### Computed electron affinity, surface energy, band gap and ionisation energy of films that contain sodium

The electron affinity, surface energy, band gap and ionisation energy shown here were obtained from PBE calculations in the unnamed plane-wave code for 7 films that contain sodium.

| crystal | crystal structure | film | electron affinity (eV) | surface energy (J/m²) | band gap (eV) | ionisation energy (eV) |
|---|---|---|---|---|---|---|
| Na4MgTe2Cl2(100) | I4/mmm | 11.8 Å | 2.88 | 0.1 | 1.42 | 4.3 |
| Na3LiI4(10-10) | R-3m | 3.9 Å | 2.63 | 0.2 | 2.93 | 5.6 |
| NaBiS2(11-20) | R-3m | 16.3 Å | 3.31 | 0.4 | 1.59 | 4.9 |
| NaHClF(11-20) | R3m | 4.1 Å | 2.17 | 0.1 | 5.30 | 7.5 |
| NaCuO2(010) | C2/m | 8.3 Å | 3.61 | 1.6 | 0.53 | 4.1 |
| NaNbO3(10-11) | R-3 | 13.4 Å | 2.65 | 0.6 | 3.85 | 6.5 |
| NaGe2N3(110) | Cmc2_1 | 10.1 Å | 2.79 | 1.0 | 1.88 | 4.7 |

The band gap ranged from 0.53 eV for NaCuO2(010) to 5.30 eV for NaHClF(11-20). Crystals with a higher ionisation energy tended to have a larger band gap as well. This did not hold for NaBiS2(11-20) and NaGe2N3(110). The ionisation energy of NaBiS2(11-20) was higher, 4.9 eV against 4.7 eV, yet its band gap was smaller, 1.59 eV against 1.88 eV.